We report the shear modulus, Debye temperature and volume per atom of 12 crystals of 5 elements. All values were computed with MACE-MPA-0+D3(BJ) in MACE.

```
crystal,structure,shear modulus (GPa),elastic Debye temperature (K),volume per atom (Å³)
KLaHfSnO6,P4/mmm,88.7,495.5,13.68
MgZnSiGeO6,Cc,44.2,475.9,11.21
Ba2SrSi6N2O12,P3,42.7,454.0,13.58
BaSrTiSnO6,I-4,93.2,545.0,13.10
ZrHfSiGeO8,I-4,94.5,575.1,10.26
Sc8Al2GaInN12,P-1,140.0,795.9,10.69
MgSc4HfIn2O12,C2,23.7,312.4,14.16
KLaHfSnO6,P4mm,90.1,499.2,13.65
LaYScAlO6,R3,89.3,582.8,11.76
ZnAg2SiSO3,Pc,17.2,242.6,14.49
Al2AsCNO,R-3m,69.2,605.1,11.41
AlGaIn2Sb3As,Pmm2,21.4,215.2,29.92
```

In most cases, the crystals with a higher shear modulus also have a higher Debye temperature. BaSrTiSnO6 and Al2AsCNO run against this trend. BaSrTiSnO6 has the higher shear modulus (93.2 GPa against 69.2 GPa). Yet its Debye temperature is lower (545.0 K against 605.1 K). The Debye temperature spans from 215.2 K for AlGaIn2Sb3As to 795.9 K for Sc8Al2GaInN12. Averaged over the 3 crystals that contain nitrogen, the Debye temperature is 618.3 K. The other crystals give a mean of 438.2 K.

Calculations of this kind do not establish that each crystal can be made. Some of these crystals exist only on paper.